Computed maximum gap near the Fermi level, change in volume per atom and distance to the site's neighbours, point defects in crystals that contain indium

This table holds the maximum gap near the Fermi level, change in volume per atom and distance to the site's neighbours of 9 point defects in crystals that contain indium, calculated with PBE+D3(BJ) in VASP 6.6.1.

<table>
<tr><th>crystal</th><th>crystal structure</th><th>defect</th><th>max. gap near the Fermi level (eV)</th><th>change in volume (%)</th><th>mean distance to neighbours (Å)</th></tr>
<tr><td>In2TeSe</td><td>R3m</td><td>25% Zn, −4.5% biaxial strain in the (0001) plane</td><td>0.4</td><td>−4.778</td><td>2.59</td></tr>
<tr><td>GaInSe2</td><td>R3m</td><td>Zn-doped, cell of 28 atoms</td><td>0.2</td><td>−1.987</td><td>2.46</td></tr>
<tr><td>GaInSeS</td><td>P-6m2</td><td>Mg-doped, cell of 32 atoms</td><td>0.4</td><td>−1.494</td><td>2.58</td></tr>
<tr><td>Ga4In4Se7S</td><td>P3m1</td><td>8.33% Zn</td><td>0.4</td><td>−1.319</td><td>2.45</td></tr>
<tr><td>Ga3InTeSe3</td><td>P3m1</td><td>Br-doped, cell of 32 atoms</td><td>0.4</td><td>0.127</td><td>2.81</td></tr>
<tr><td>GaInTeSe</td><td>R3m</td><td>14.3% I, −1.5% biaxial strain in the (0001) plane</td><td>0.6</td><td>0.202</td><td>2.82</td></tr>
<tr><td>GaIn3S4</td><td>P3m1</td><td>Pb-doped, cell of 32 atoms</td><td>0.2</td><td>1.410</td><td>2.76</td></tr>
<tr><td>InS</td><td>R3m</td><td>Sb-doped, cell of 28 atoms</td><td>0.3</td><td>2.171</td><td>2.77</td></tr>
<tr><td>InBi3Se3S3</td><td>Cm</td><td>I-doped, cell of 30 atoms</td><td>0.5</td><td>2.323</td><td>3.28</td></tr>
</table>

I get the largest change in volume per atom for I-doped InBi3Se3S3, at 2.323 %, and the smallest change in volume per atom for In2TeSe with 25% Zn, at −4.778 %. Sorting by distance to the site's neighbours roughly sorts by change in volume per atom too, since larger distances to the site's neighbours tend to come with larger changes in volume per atom. I note In2TeSe with 25% Zn against Ga4In4Se7S with 8.33% Zn as an exception: the distance to the site's neighbours is 2.59 Å vs. 2.45 Å, so the distance to the site's neighbours of In2TeSe with 25% Zn is larger, while its change in volume per atom, −4.778 %, is smaller than the −1.319 % I get for Ga4In4Se7S with 8.33% Zn. Mean change in volume per atom: 0.618 % for the 5 crystals that contain sulfur, −1.609 % for the others. Similar distance to the site's neighbours does not mean similar change in volume per atom here: In2TeSe with 25% Zn (2.59 Å, −4.778 %) and Mg-doped GaInSeS (2.58 Å, −1.494 %).